Maximum atomic spin moment and maximum gap near the Fermi level of point defects in crystals that contain tungsten

For 8 point defects in crystals that contain tungsten, the table gives the maximum atomic spin moment and maximum gap near the Fermi level as obtained from PBE calculations carried out with CP2K 2026.2. These calculations start from structures relaxed with PBEsol, not with the method used for the properties themselves.

```json
[
  {"crystal": "W2MoS6", "crystal structure": "–", "defect": "Mo-on-S antisite (next to 2 Mo and 1 W), sheet, cell of 27 atoms", "max. spin moment of an atom (μB)": 2.17, "max. gap near the Fermi level (eV)": 0.562},
  {"crystal": "Sr2NiWO6", "crystal structure": "I4/m", "defect": "Mo-doped, cell of 40 atoms", "max. spin moment of an atom (μB)": 1.63, "max. gap near the Fermi level (eV)": 1.055},
  {"crystal": "SrWO4", "crystal structure": "I4_1/a", "defect": "W vacancy, cell of 23 atoms", "max. spin moment of an atom (μB)": 1.48, "max. gap near the Fermi level (eV)": 1.893},
  {"crystal": "ZnCdW2O8", "crystal structure": "P2", "defect": "H interstitial, cell of 25 atoms", "max. spin moment of an atom (μB)": 0.85, "max. gap near the Fermi level (eV)": 2.744},
  {"crystal": "Zr2WMoO10", "crystal structure": "Cm", "defect": "10% N", "max. spin moment of an atom (μB)": 0.68, "max. gap near the Fermi level (eV)": 0.533},
  {"crystal": "WSeS", "crystal structure": "–", "defect": "P-doped, sheet, cell of 36 atoms", "max. spin moment of an atom (μB)": 0.37, "max. gap near the Fermi level (eV)": 1.534},
  {"crystal": "WMoSe4", "crystal structure": "–", "defect": "Mo vacancy, sheet, cell of 35 atoms", "max. spin moment of an atom (μB)": 0.00, "max. gap near the Fermi level (eV)": 0.849},
  {"crystal": "W3MoO12", "crystal structure": "P4", "defect": "O vacancy (site 5 of 6), cell of 31 atoms", "max. spin moment of an atom (μB)": 0.00, "max. gap near the Fermi level (eV)": 0.822}
]
```

If the crystals are sorted by maximum atomic spin moment, their maximum gap near the Fermi level shows no clear pattern. If we separate the 4 crystals that contain molybdenum from the others, their mean maximum gap near the Fermi level is 0.692 eV against 1.806 eV. The largest maximum gap near the Fermi level in the table belongs to the H interstitial in ZnCdW2O8 (2.744 eV), the smallest to Zr2WMoO10 with 10% N (0.533 eV).